Using the unnamed code and r2SCAN, we calculated the density, volume per atom and formation energy for 7 crystals of space group Cmcm that contain boron, and the table shows the results.

| crystal | density (g/cm³) | volume per atom (Å³) | formation energy (eV/atom) |
|---|---|---|---|
| RbBF4 | 2.65 | 18.01 | −3.229 |
| NaBF4 | 2.62 | 11.61 | −3.178 |
| AgBF4 | 4.03 | 13.36 | −2.507 |
| CoMo3B3 | 8.84 | 10.18 | −0.490 |
| AlWB | 10.64 | 11.53 | −0.327 |
| CoNi2B3 | 7.41 | 7.79 | −0.256 |
| GaWB | 12.62 | 11.59 | −0.141 |

Of all the crystals here, GaWB has the highest formation energy (−0.141 eV/atom) and RbBF4 the lowest (−3.229 eV/atom). Here formation energy and density go hand in hand. Where the formation energy is higher, the density is usually higher too. Compare NaBF4 with RbBF4. NaBF4 has a higher formation energy, −3.178 eV/atom against −3.229 eV/atom, and still its density, at 2.62 g/cm³, is lower than that of RbBF4, at 2.65 g/cm³. On average, the formation energy is −2.971 eV/atom for the 3 crystals that contain fluorine and −0.303 eV/atom for the others.